Calculated values of band gaps for crystals that contain aluminium

For 20 crystals that contain aluminium I calculated the band gaps with PBE0@PBE, running the calculations in GPAW 26.7.0. The results are in the table that follows. The geometries were fixed in advance by a relaxation with PBE, and these calculations used them as they were. The mean atomic mass is given by the formula and does not depend on the calculations.

| crystal | band gap (eV) | mean atomic mass (u) |
|---|---|---|
| AlAgTe2 (I-42d) | 2.5 | 97.5 |
| AlGaIn2As2P2 (Pm) | 1.8 | 67.3 |
| AlGa2As3 (I-4m2) | 1.9 | 65.2 |
| AlGaSbP (I2_12_12_1) | 1.6 | 62.4 |
| AlInAsP (Cm) | 2.4 | 61.9 |
| La5AlO9 (P3m1) | 4.4 | 57.7 |
| Rb2Al2BiSbO7 (P3m1) | 5.3 | 51.4 |
| Al4SbAsP2 (Cm) | 2.1 | 45.8 |
| Al3As2P (P3m1) | 2.7 | 43.6 |
| Al2CdS4 (spinel) | 4.2 | 42.1 |
| LuYAl2O6 (I-42m) | 6.4 | 41.4 |
| BaAl2SnO6 (R3) | 4.0 | 40.6 |
| LaYAl2O6 (R32) | 7.4 | 37.8 |
| AlGaO3 (R32) | 6.2 | 28.9 |
| K2Al2SO3 (R-3m) | 4.8 | 26.5 |
| Li2Al3AgO6 (C2/m) | 4.9 | 24.9 |
| Na2ZrAlBO6 (R3m) | 5.4 | 24.6 |
| K2LiAlF6 (Fm-3m) | 10.5 | 22.6 |
| NaAlO2 (R-3m) | 7.2 | 20.5 |
| AlH3 (R-3c) | 3.9 | 7.5 |

I find the largest band gap for K2LiAlF6, 10.5 eV, and the smallest for AlGaSbP, 1.6 eV. A larger band gap usually goes with a lower mean atomic mass here.

The tendency does not hold for LuYAl2O6 and AlH3. The band gap of LuYAl2O6 is 6.4 eV and that of AlH3 is 3.9 eV, but the mean atomic mass of LuYAl2O6, 41.4 u, is higher than the 7.5 u of AlH3. The same kind of exception occurs with Rb2Al2BiSbO7 and BaAl2SnO6. Although Rb2Al2BiSbO7 has a larger band gap (5.3 eV, versus 4.0 eV for BaAl2SnO6), its mean atomic mass is higher, namely 51.4 u versus 40.6 u. If I take the 5 crystals that contain phosphorus, their band gaps average 2.1 eV. For the rest of the table the average is 5.3 eV.